Table of density of states near the Fermi level, Poisson's ratio, mean nearest-neighbour distance and Fermi velocity, crystals that contain molybdenum

Calculated values (LDA, VASP) of the density of states near the Fermi level, Poisson's ratio, mean nearest-neighbour distance and Fermi velocity are tabulated for 11 crystals that contain molybdenum. Whether each of these crystals can actually be made is not established by such calculations, and some are known only on paper.

| crystal | DOS within 0.2 eV of the Fermi level (states/eV per atom) | Poisson's ratio | mean nearest-neighbour distance (Å) | mean Fermi velocity (×10⁵ m/s) |
|---|---|---|---|---|
| PtMoSi (half-Heusler) | 1.212 | 0.48 | 2.530 | 2.57 |
| NbNiWMo (F-43m) | 1.222 | 0.42 | 2.667 | 2.66 |
| TiNiWMo (F-43m) | 1.222 | 0.36 | 2.626 | 2.67 |
| AlNiWMo (F-43m) | 0.832 | 0.37 | 2.611 | 3.10 |
| MnMo (CsCl type) | 1.487 | 0.40 | 2.542 | 3.34 |
| AlOs2Mo (Heusler) | 0.594 | 0.33 | 2.632 | 3.64 |
| NbCoRuMo (Pmmm) | 1.039 | 0.36 | 2.649 | 4.63 |
| TiMoSi2 (Pmmm) | 0.519 | 0.30 | 2.536 | 5.01 |
| ZrMoSi2 (Pmm2) | 0.455 | 0.32 | 2.617 | 5.44 |
| HfMoSi2 (Pmm2) | 0.430 | 0.31 | 2.618 | 5.66 |
| NbMo2 (I4/mmm) | 0.509 | 0.32 | 2.718 | 7.62 |

A higher Poisson's ratio tends to go with a lower Fermi velocity, though not in every case. An exception is NbMo2: its Poisson's ratio is higher than that of TiMoSi2 (0.32 against 0.30), yet its Fermi velocity is higher (7.62 ×10⁵ m/s against 5.01 ×10⁵ m/s). Of all entries, the Poisson's ratio is highest for PtMoSi, at 0.48, and lowest for TiMoSi2, at 0.30.